# Results for point defects in crystals that contain ruthenium: defect formation energy and density of states near the Fermi level

The table below lists defect formation energy and density of states near the Fermi level for 10 point defects in crystals that contain ruthenium, all calculated with PBE in VASP.

| crystal | crystal structure | defect | defect formation energy (eV) | DOS within 0.4 eV of the Fermi level (states/eV per atom) |
|---|---|---|---|---|
| Al2NiAgRu | I4mm | Al-on-Ag antisite, cell of 25 atoms | -1.8 | 0.45 |
| SrRuO3 | Cmcm | H interstitial, cell of 31 atoms | -0.2 | 0.63 |
| TaNb2Ru9 | P4/mmm | Ta-on-Nb antisite, cell of 24 atoms | -0.2 | 1.14 |
| NiRu3 | P-6m2 | Ru-on-Ni antisite, +1% biaxial strain in the (0001) plane, cell of 36 atoms | 0.1 | 1.07 |
| Ru | fcc | O interstitial, cell of 28 atoms | 0.8 | 1.02 |
| Al2NiRu | P4/mmm | Ni vacancy, cell of 31 atoms | 1.4 | 0.38 |
| Al6CoNi3Ru2 | Cmmm | Al-on-Ni antisite (8-fold site), cell of 36 atoms | 1.4 | 0.45 |
| YRuBi | half-Heusler | Y vacancy, cell of 23 atoms | 2.9 | 1.04 |
| RuMoP | P-62m | P vacancy (9-fold site), cell of 26 atoms | 3.6 | 0.78 |
| Sr2TiRuO6 | P4/mmm | O vacancy (next to 2 Ru), cell of 29 atoms | 4.0 | 0.52 |

The density of states near the Fermi level is highest for the Ta-on-Nb antisite in TaNb2Ru9, at 1.14 states/eV per atom, and lowest for the Ni vacancy in Al2NiRu, at 0.38 states/eV per atom. Knowing the density of states near the Fermi level of a crystal here tells you little about its defect formation energy. The 3 crystals that contain aluminium have a mean density of states near the Fermi level of 0.43 states/eV per atom, against 0.89 states/eV per atom for the rest.

Defect energies are for neutral defects, with atoms exchanged with the pure elements.